Results for density of states near the Fermi level and distance to the site's neighbours of point defects in crystals that contain cadmium

This table contains 12 point defects in crystals that contain cadmium. Their density of states near the Fermi level and distance to the site's neighbours were computed in VASP with PBEsol.

```
crystal    crystal structure                                                               defect  DOS within 0.4 eV of the Fermi level (states/eV per atom)  mean distance to neighbours (Å)
Cd6SnSb               P4/mmm                                                             4.17% Pb                                                       0.34                             3.23
CdAuSn2                P-3m1                                           Pb-doped, cell of 36 atoms                                                       0.36                             3.13
TiCd                  P4/nmm                                                             12.5% Pb                                                       0.73                             3.05
LiCd                    R-3m                                                               25% In                                                       0.35                             3.01
TaCd3                 P4/mmm   W-doped, +0.5% biaxial strain in the (001) plane, cell of 32 atoms                                                       0.37                             2.97
SrGa2CdPd               Cmme                                           Au-doped, cell of 30 atoms                                                       0.51                             2.90
Cd3Ni             Cu3Au type                                                             16.7% Au                                                       0.48                             2.87
CdAg               CsCl type                                                               25% Li                                                       0.26                             2.86
CdSnP2                   R3m                                                               25% Te                                                       0.27                             2.81
LiCdSn              P6_3/mmc                                                               25% Zn                                                       0.22                             2.73
Cd2SO                   Cmmm  Cl-doped, +0.5% biaxial strain in the (110) plane, cell of 32 atoms                                                       0.05                             2.61
CaCd3O4               P4/mmm                                                             16.7% Sb                                                       0.12                             2.37
```

Crystals with a higher density of states near the Fermi level tend to have a larger distance to the site's neighbours as well. This tendency is not followed by Au-doped SrGa2CdPd and Cd6SnSb with 4.17% Pb. Although Au-doped SrGa2CdPd has the higher density of states near the Fermi level (0.51 states/eV per atom, compared with 0.34 states/eV per atom for Cd6SnSb with 4.17% Pb), its distance to the site's neighbours of 2.90 Å is smaller than the 3.23 Å of Cd6SnSb with 4.17% Pb. The lowest density of states near the Fermi level was calculated for Cl-doped Cd2SO and the highest for TiCd with 12.5% Pb, with values of 0.05 states/eV per atom and 0.73 states/eV per atom respectively.